Films that contain lutetium and their electron affinity, mean nearest-neighbour distance, ionisation energy and minimum direct gap

Below are 8 films that contain lutetium. The columns give their electron affinity, mean nearest-neighbour distance, ionisation energy and minimum direct gap. These values come from PBEsol calculations in VASP 6.6.1.

| crystal | crystal structure | film | electron affinity (eV) | mean nearest-neighbour distance (Å) | ionisation energy (eV) | minimum direct gap (eV) |
|---|---|---|---|---|---|---|
| LuZnCuAs2(11-20) | P3m1 | 8.1 Å | 3.635 | 2.4890 | 4.14 | 0.66 |
| LuCuS2(11-20) | P3m1 | 5.7 Å | 3.459 | 2.3167 | 4.68 | 1.45 |
| LuN(001) | rock salt | 7.0 Å | 3.067 | 2.2805 | 3.31 | 0.24 |
| LaLuCO(11-20) | R3m | 7.1 Å | 2.007 | 2.2259 | 2.70 | 0.73 |
| Lu2O3(0001) | P-3m1 | 11.3 Å | 2.726 | 2.1974 | 6.72 | 4.12 |
| La2LuYO6(11-20) | P3m1 | 7.5 Å | 1.331 | 2.1932 | 4.20 | 2.87 |
| LaLuO3(11-20) | P3m1 | 3.7 Å | 1.619 | 2.1377 | 4.54 | 3.03 |
| LuVO4(110) | I4_1/amd | 7.4 Å | 5.018 | 1.7915 | 7.64 | 2.62 |

Crystals with a larger mean nearest-neighbour distance mostly have a smaller minimum direct gap. This is a tendency, not a strict rule. An exception: Lu2O3(0001) has a mean nearest-neighbour distance of 2.1974 Å, above the 1.7915 Å of LuVO4(110). Its minimum direct gap, 4.12 eV, is larger than the 2.62 eV of LuVO4(110). The mean nearest-neighbour distance ranges from 1.7915 Å to 2.4890 Å. The low end is LuVO4(110). The high end is LuZnCuAs2(11-20).